This table holds calculated band gaps of 17 crystals that contain barium. Method: AM05, program: Quantum ESPRESSO. Structures had been relaxed with r2SCAN before these calculations. The mean atomic mass is not a calculated result. It follows from the formula.

| crystal | mean atomic mass (u) | band gap (eV) |
|---|---|---|
| BaSi2 (CdI2 type) | 64.50 | 0.00 |
| Ba2YCu3O8 (P4/mmm) | 48.73 | 0.00 |
| Ba3SnO (Pm-3m) | 109.34 | 0.00 |
| Ba2VInO6 (P4/mmm) | 53.64 | 0.00 |
| BaCu2S2 (I4/mmm) | 65.71 | 0.44 |
| BaTiO3 (cubic perovskite) | 46.64 | 1.77 |
| BaTiO3 (P4mm) | 46.64 | 1.82 |
| BaSr2Ti4PbO12 (P4/mmm) | 45.16 | 1.85 |
| Ba5SeS4 (C2/m) | 89.39 | 2.09 |
| Ba2TiSnO6 (Amm2) | 53.72 | 2.10 |
| BaO2 (Pa-3) | 56.44 | 2.54 |
| Ba3HfTi2O9 (Amm2) | 55.35 | 2.56 |
| BaSrZr2O6 (Imm2) | 50.34 | 3.45 |
| BaHfAl2O6 (I-42m) | 46.58 | 3.47 |
| CsBaI3 (Pnma) | 130.19 | 3.82 |
| Ba2SrNb2O8 (R-3m) | 52.01 | 4.43 |
| Ba3Nb2O8 (R-3m) | 55.83 | 4.60 |

The mean atomic mass does not follow the band gap in any clear way here. 3 crystals here contain strontium. Their band gap averages 3.24 eV, against 1.80 eV for the others. A similar band gap need not mean a similar mean atomic mass. Ba5SeS4 has 2.09 eV and 89.39 u, Ba2TiSnO6 has 2.10 eV and 53.72 u. Measured band gaps are usually larger than those calculated with AM05.